Calculated values (PET-MAD-S 1.6, UPET) of the longitudinal speed of sound and bulk modulus are tabulated for 20 crystals of space group P-62m. Whether each of these crystals can actually be made is not established by such calculations, and some are known only on paper.

| crystal | longitudinal speed of sound (km/s) | bulk modulus (GPa) |
|---|---|---|
| TaAs | 3.973 | 124.7 |
| NaSrSb | 3.847 | 29.8 |
| ScIrSb | 4.243 | 135.2 |
| ScTi5 | 5.396 | 91.5 |
| CaZrAg2Pb2 | 3.374 | 68.4 |
| Ga2InAu3C3 | 4.041 | 120.5 |
| Rb5CuSe3 | 2.505 | 12.8 |
| TaN | 6.011 | 277.1 |
| Hf5SnC6 | 5.503 | 169.3 |
| TaP | 4.645 | 142.8 |
| ScIrAs | 4.792 | 155.1 |
| Ta3V7C6 | 6.508 | 242.4 |
| LiZn5 | 4.304 | 67.8 |
| Ta5NbN6 | 6.280 | 277.0 |
| Ga2InAg3C3 | 4.968 | 107.0 |
| K4GeCS6 | 3.887 | 22.1 |
| Ti3In3Ir2 | 4.675 | 138.9 |
| Ca3Ag3AsP2 | 4.867 | 68.8 |
| NaScAg2As2 | 4.082 | 60.9 |
| ScRuB | 6.787 | 179.9 |

A higher bulk modulus tends to go with a higher longitudinal speed of sound, though not in every case. ScIrSb and Ca3Ag3AsP2 run against this. ScIrSb has the higher bulk modulus (135.2 GPa against 68.8 GPa), but its longitudinal speed of sound, 4.243 km/s, is lower than the 4.867 km/s of Ca3Ag3AsP2. An exception is also observed between TaP and ScTi5. With bulk modulus values of 142.8 GPa and 91.5 GPa, the higher bulk modulus belongs to TaP. However, the longitudinal speed of sound of TaP (4.645 km/s) is lower than that of ScTi5 (5.396 km/s).